We run PET-OMAD-S calculations in UPET 0.3.1 on 12 crystals that contain titanium and collect their formation energy, maximum zone-centre phonon frequency without LO shift, volume per atom and transverse speed of sound in the table below.

| crystal | structure | formation energy (eV/atom) | max. phonon at Γ, no LO shift (cm⁻¹) | volume per atom (Å³) | transverse speed of sound (km/s) |
|---|---|---|---|---|---|
| TiAl7Rh3W | P312 | −0.427 | 375.46 | 14.63 | 2.955 |
| TiTaSi2 | P-6m2 | −0.467 | 429.68 | 15.11 | 3.039 |
| TiWC | P3m1 | −0.540 | 684.05 | 12.28 | 3.059 |
| Ti2Pd3MoGe3 | Amm2 | −0.580 | 269.61 | 15.10 | 2.650 |
| TiTaNb2C2 | P3m1 | −0.616 | 646.64 | 13.51 | 2.839 |
| TiOs | CsCl type | −0.675 | 223.75 | 14.34 | 2.941 |
| Ti4Sb2AsP | P2/m | −0.777 | 415.22 | 18.28 | 2.852 |
| Zr2TiC3 | I4/mmm | −0.864 | 692.29 | 11.87 | 4.958 |
| ZrTiC2 | Pmmn | −0.868 | 680.09 | 11.34 | 5.132 |
| Ti2Mo2CN3 | R3m | −1.005 | 687.34 | 9.70 | 4.311 |
| TiTaN | P31m | −1.332 | 595.94 | 12.50 | 3.374 |
| ZrTi4Nb3N8 | R3m | −1.664 | 613.37 | 10.06 | 4.523 |

If we compare any two crystals, the one with the larger volume per atom most often has the lower transverse speed of sound. TiTaSi2 breaks this: its volume per atom is 15.11 Å³ against 13.51 Å³ for TiTaNb2C2, so it has the larger volume per atom, yet its transverse speed of sound of 3.039 km/s is higher than the 2.839 km/s of TiTaNb2C2. ZrTiC2 has the highest transverse speed of sound in the table, 5.132 km/s, and Ti2Pd3MoGe3 has the lowest, 2.650 km/s.